This table lists 18 point defects in crystals that contain iron together with their density of states near the Fermi level and maximum atomic spin moment, each computed with r2SCAN as implemented in VASP 6.6.1.

| crystal | crystal structure | defect | DOS within 0.4 eV of the Fermi level (states/eV per atom) | max. spin moment of an atom (μB) |
|---|---|---|---|---|
| Fe | fcc | middle pair of Al dopants, cell of 27 atoms | 0.699 | 2.8 |
| Fe3CoNiPt | P4mm | 16.7% Al | 0.619 | 3.2 |
| Fe2B | I4/mcm | Al-doped, cell of 24 atoms | 0.479 | 2.6 |
| Ba2FeBiO6 | Fm-3m | H interstitial, cell of 31 atoms | 0.142 | 3.3 |
| TiFe6Ge6 | P6/mmm | 16.7% Si | 0.470 | 2.4 |
| GaFe3 | P6_3/mmc | far pair of Ni dopants, cell of 24 atoms | 0.600 | 2.7 |
| FePd3 | Cu3Au type | 25% Mn | 0.646 | 4.1 |
| Fe3Ge | Cu3Au type | Sb-doped, cell of 32 atoms | 0.458 | 2.7 |
| FeCo | CsCl type | Cd-doped, cell of 32 atoms | 0.339 | 3.0 |
| Fe3N | P6_322 | 25% C | 0.621 | 2.5 |
| FeGe2 | I4/mcm | Ni-doped, cell of 24 atoms | 0.423 | 2.0 |
| AlFe2Mo | I4/mmm | Al-on-Mo antisite, cell of 32 atoms | 0.602 | 2.2 |
| FeCoB2 | Amm2 | Mn-doped, cell of 24 atoms | 0.536 | 2.5 |
| AlFe3 | Fm-3m | Co-doped, cell of 32 atoms | 0.760 | 2.6 |
| Fe3Co2 | I4/mmm | Fe-on-Co antisite, cell of 25 atoms | 0.362 | 3.0 |
| Fe7Pt | Im-3m | Fe vacancy (next to 6 Fe and 2 Pt), cell of 31 atoms | 0.548 | 3.0 |
| AlFeCo2 | Heusler | Zn-doped, cell of 32 atoms | 0.461 | 2.9 |
| Ba3FeBi2O9 | P-3m1 | O vacancy (next to 1 Fe), cell of 29 atoms | 0.063 | 3.8 |

Within this set, the density of states near the Fermi level shows no evident dependence on the maximum atomic spin moment. The density of states near the Fermi level is highest for Co-doped AlFe3, at 0.760 states/eV per atom, and lowest for the O vacancy in Ba3FeBi2O9, at 0.063 states/eV per atom.